For 16 films with (110) faces we calculated the density of states near the Fermi level and work function with LDA in SIESTA, and the results are in the table below. The structures used here come from an earlier relaxation with PBEsol.

```
crystal         crystal structure    film  DOS within 0.2 eV of the Fermi level (states/eV per atom)  work function (eV)
TiFe2Sn(110)              Heusler   8.4 Å                                                       1.03               4.328
ZnNi(110)                  P4/mmm   7.5 Å                                                       0.48               4.294
WP2(110)                     C2/m  11.6 Å                                                       0.47               5.005
NiPtSi(110)          half-Heusler   3.9 Å                                                       0.56               5.320
NiPtSiGe(110)                P4mm   9.4 Å                                                       0.25               4.869
BaSrCa8(110)                 P4/m  18.6 Å                                                       1.17               1.608
WMoN2(110)                   Pmm2   7.0 Å                                                       0.60               3.817
TiWSi2Ge2(110)               F222   6.2 Å                                                       0.58               4.469
LiGa2Ir(110)              Heusler  10.6 Å                                                       0.40               4.417
Ti2N(110)                I4_1/amd   7.3 Å                                                       0.89               2.927
AlCu(110)                  P4/mmm   7.9 Å                                                       0.47               4.582
LiMgSn(110)          half-Heusler   6.7 Å                                                       0.64               3.252
Mn2ZnAl(110)               P4/mmm   5.7 Å                                                       0.85               4.186
Al2CoIr(110)              Heusler   8.3 Å                                                       0.63               5.023
TaVC2(110)                 P4/mmm   6.5 Å                                                       0.65               3.963
Ni3Sn2Bi2(110)               C2/m  11.6 Å                                                       0.49               4.408
```

BaSrCa8(110) comes out with the highest density of states near the Fermi level, at 1.17 states/eV per atom, while NiPtSiGe(110) has the lowest density of states near the Fermi level, at 0.25 states/eV per atom. On the whole, the density of states near the Fermi level and the work function move in opposite directions: a higher density of states near the Fermi level tends to come with a smaller work function. The trend breaks for NiPtSi(110) and LiGa2Ir(110). NiPtSi(110) has a density of states near the Fermi level of 0.56 states/eV per atom and LiGa2Ir(110) one of 0.40 states/eV per atom, yet the work function is 5.320 eV for NiPtSi(110) and 4.417 eV for LiGa2Ir(110), so larger for NiPtSi(110). If we split the table, the 4 crystals that contain nickel average 0.45 states/eV per atom in density of states near the Fermi level, and the remaining ones 0.70 states/eV per atom.